The entries of the following table give the density, density of states near the Fermi level, volume per atom and formation energy of 17 crystals of space group I4/mmm, as computed with PBE in CP2K 2026.2.

| crystal | density (g/cm³) | DOS within 0.2 eV of the Fermi level (states/eV per atom) | volume per atom (Å³) | formation energy (eV/atom) |
|---|---|---|---|---|
| MoSi2 | 6.190 | 0.086 | 13.60 | -0.438 |
| SrHg2Si2 | 7.670 | 0.205 | 23.60 | -0.145 |
| ZrHf2CN2 | 11.242 | 0.240 | 12.02 | -1.641 |
| CoPd2Si6 | 5.399 | 0.245 | 15.05 | -0.243 |
| Zr3CN2 | 6.996 | 0.264 | 12.41 | -1.576 |
| ZrHf4N5 | 12.400 | 0.308 | 11.72 | -1.855 |
| SrLi2Ga2 | 3.526 | 0.322 | 22.69 | -0.299 |
| Hf4RuN5 | 12.989 | 0.334 | 11.32 | -1.461 |
| Hf4TiN5 | 12.254 | 0.349 | 11.27 | -1.849 |
| Al4Cu | 3.725 | 0.350 | 15.29 | -0.072 |
| LiMg2P2 | 1.891 | 0.377 | 20.64 | -0.311 |
| Mg2Al5 | 2.397 | 0.380 | 18.16 | 0.030 |
| AlRe2 | 15.391 | 0.464 | 14.36 | -0.232 |
| LuNi2B2C | 8.504 | 0.499 | 10.61 | -0.521 |
| YRu2Si2 | 6.878 | 0.512 | 16.77 | -0.878 |
| BaMg4 | 2.383 | 0.739 | 32.69 | -0.048 |
| La2Sb | 6.574 | 1.308 | 33.64 | -0.900 |

- Sorting the crystals by density reveals a general tendency for the volume per atom to be smaller where the density is higher.
- The trend does not hold for every pair. For SrHg2Si2 the density is 7.670 g/cm³, higher than the 5.399 g/cm³ of CoPd2Si6, but the volume per atom of SrHg2Si2 is 23.60 Å³, which is larger than the 15.05 Å³ found for CoPd2Si6.
- Density is the mean atomic mass divided by the volume per atom. For SrHg2Si2 the volume per atom is larger than for CoPd2Si6, but the mean atomic mass is larger still in proportion, 109.0 u against 48.9 u. This is why SrHg2Si2 is the denser crystal.

With PBE, volumes are usually a little too large compared with measurement, and densities correspondingly a little too low.